**Crystals that contain yttrium: formation energy and band gap**

Below are formation energy and band gap for 8 crystals that contain yttrium, as obtained from calculations with PBE in GPAW.

| crystal | structure | formation energy (eV/atom) | band gap (eV) |
|---|---|---|---|
| LiY2Zn8In | Pmmm | -0.27 | 0.000 |
| YAlCo3Si | P6_3/mmc | -0.54 | 0.000 |
| YNi2 | cubic Laves | -0.43 | 0.000 |
| Y2C | R-3m | -0.36 | 0.000 |
| YScAlN3 | C2/m | -1.43 | 0.443 |
| YTaO4 | I-4m2 | -3.20 | 2.534 |
| La5Y3H8O8 | P-4m2 | -2.21 | 2.593 |
| YInSiGeO7 | P1 | -2.38 | 3.132 |

A higher formation energy mostly goes with a smaller band gap in this table. La5Y3H8O8 and YTaO4 do not follow this tendency. La5Y3H8O8 has the higher formation energy (-2.21 eV/atom against -3.20 eV/atom), but its band gap is larger (2.593 eV against 2.534 eV). Averaged over the 3 entries that contain oxygen, the band gap is 2.753 eV, compared with 0.089 eV for the rest.